For each of 6 crystals of space group Pm, the effective hole mass and formation energy were calculated with LDA in GPAW and entered in the table below.

```
crystal       hole mass (mₑ)  formation energy (eV/atom)
Hf2GeSnO8              2.770                     −2.8223
TaVO5                  1.835                     −2.8023
RbKH4N2                1.417                     −0.5238
HfPtSe2S2              0.610                     −0.9260
Mg3Zn2Cd3Se8           0.296                     −0.8226
Zn5Hg3S8               0.272                     −0.6486
```

Of the crystals in the table, RbKH4N2 has the highest formation energy, at −0.5238 eV/atom, and Hf2GeSnO8 the lowest, at −2.8223 eV/atom. Sorting the table by effective hole mass shows the formation energy decreasing for the most part. An exception is RbKH4N2: its effective hole mass is larger than that of Mg3Zn2Cd3Se8 (1.417 mₑ against 0.296 mₑ), yet its formation energy is higher (−0.5238 eV/atom against −0.8226 eV/atom).